# Mean nearest-neighbour distance, formation energy, minimum direct gap and lattice parameter c calculated for crystals with the wurtzite structure

The table below lists the mean nearest-neighbour distance, formation energy, minimum direct gap and lattice parameter c of 6 crystals with the wurtzite structure, all calculated with revPBE in SIESTA 5.4.2.

```
crystal  mean nearest-neighbour distance (Å)  formation energy (eV/atom)  minimum direct gap (eV)   c (Å)
ZnS                                   2.3961                      -0.728                    2.240  6.3965
BeSe                                  2.2472                      -0.711                    4.277  6.0765
GaN                                   1.9864                      -0.471                    1.651  5.2915
BeTe                                  2.4516                      -0.255                    3.462  6.6364
SiC                                   1.9024                      -0.223                    3.939  5.0982
SiSn                                  2.6496                       0.165                    0.155  7.1095
```

Ranking the crystals by mean nearest-neighbour distance gives the same list as ranking them by lattice parameter c, entry for entry. Of all the crystals in the table, SiSn has the largest mean nearest-neighbour distance, 2.6496 Å, and SiC the smallest, 1.9024 Å.